**Calculated mean nearest-neighbour distance, density and formation energy of crystals that contain selenium**

In the table that follows, 10 crystals that contain selenium are listed together with their mean nearest-neighbour distance, density and formation energy, as calculated with PET-OMat-S in UPET. Unlike the other quantities, the mean atomic mass follows from the formula and is not a calculated result.

```
crystal	structure	mean nearest-neighbour distance (Å)	density (g/cm³)	formation energy (eV/atom)	mean atomic mass (u)
LaY2BiSe4	P4/mmm	2.98	6.6	-1.326	105
Cd2Hg2SeS3	Pmm2	2.60	6.1	-0.384	100
Ge2Sn6Te2Se5S	Pm	2.73	5.6	-0.324	96
Ba4TeSe3	Pm-3m	3.40	4.8	-1.959	114
InCdAgSiSe4	I-4	2.66	4.8	-0.256	85
NaLi4Ag3Se4	P-43m	2.72	4.5	-0.777	58
LiSbSeS	Pm	2.59	4.3	-0.632	60
In6Te2SeS12	I4/m	2.54	4.0	-0.357	67
ScGaSeS2	P2/m	2.48	3.8	-0.947	52
Y3AgTeSeS3	P-6	2.58	3.3	-1.235	75
```

The values of the density extend from 3.3 g/cm³, obtained for Y3AgTeSeS3, up to 6.6 g/cm³, obtained for LaY2BiSe4. A tendency is seen for the mean nearest-neighbour distance to increase with the density: crystals with a higher density mostly show a larger mean nearest-neighbour distance. An exception is provided by Cd2Hg2SeS3 and Ba4TeSe3. The density is higher for Cd2Hg2SeS3, at 6.1 g/cm³ compared with 4.8 g/cm³, yet the mean nearest-neighbour distance of Cd2Hg2SeS3 is smaller, at 2.60 Å compared with 3.40 Å.